# Calculated electron affinity, ionisation energy and minimum direct gap of films that contain aluminium

We report here the electron affinity, ionisation energy and minimum direct gap of 7 films that contain aluminium, as calculated at the r2SCAN level in the unnamed code. The crystal structures used in these calculations had previously been relaxed with PBE.

```
crystal         crystal structure    film  electron affinity (eV)  ionisation energy (eV)  minimum direct gap (eV)
AlInO3(11-20)                 R3m   8.2 Å                    4.78                     6.7                    1.941
AlIn2As2N(100)               Imm2   3.8 Å                    4.14                     5.1                    0.987
GaAlSb2(11-20)                R3m   8.8 Å                    3.99                     4.9                    1.262
TaAlN2O(010)                   Cc   9.2 Å                    3.48                     5.2                    1.812
AlAgTe2(11-20)               R-3m   8.2 Å                    3.34                     5.8                    2.555
Al2O3(100)                   Pbcn   3.5 Å                    2.77                     6.4                    3.696
K2NaAlAs2(010)               Ibam  15.1 Å                    0.89                     2.0                    1.386
```

The largest minimum direct gap in the table is that of Al2O3(100) (3.696 eV), and the smallest is that of AlIn2As2N(100) (0.987 eV). In general, the ionisation energy tends to be higher where the minimum direct gap is larger.

K2NaAlAs2(010) and AlIn2As2N(100) depart from this pattern: with 1.386 eV against 0.987 eV, K2NaAlAs2(010) has the larger minimum direct gap, yet its ionisation energy of 2.0 eV is lower than the 5.1 eV found for AlIn2As2N(100). The 3 crystals that contain oxygen have a mean minimum direct gap of 2.483 eV, compared with 1.548 eV for the remainder.